**Net spin moments per atom of crystals that contain lithium**

Calculated data: net spin moments per atom of 10 crystals that contain lithium. Method: PBEsol. Program: VASP. Mean atomic mass does not depend on the calculations. The formula fixes it.

| crystal | structure | net moment per atom (μB) | mean atomic mass (u) |
|---|---|---|---|
| Li4Fe4BiAs3 | P4mm | 0.112 | 57 |
| Li2NiW2O8 | P-1 | 0.154 | 44 |
| LiMnRhO4 | Imma | 0.429 | 33 |
| Li2MnCl4 | Cmmm | 0.714 | 30 |
| LiCo2O3 | C2/c | 0.481 | 29 |
| LiMn2O3 | C2/c | 1.332 | 27 |
| Li2VS2 | Fmm2 | 0.367 | 26 |
| LiMnF3 | R-3 | 0.000 | 24 |
| LiMg6MnO8 | P4/mmm | 0.249 | 21 |
| LiMg6CrO8 | P4/mmm | 0.188 | 21 |

The net spin moment per atom does not follow the mean atomic mass in any clear way in these data. The net spin moment per atom of LiMn2O3 is 1.332 μB, the largest here. The net spin moment per atom of LiMnF3 is 0.000 μB, the smallest here.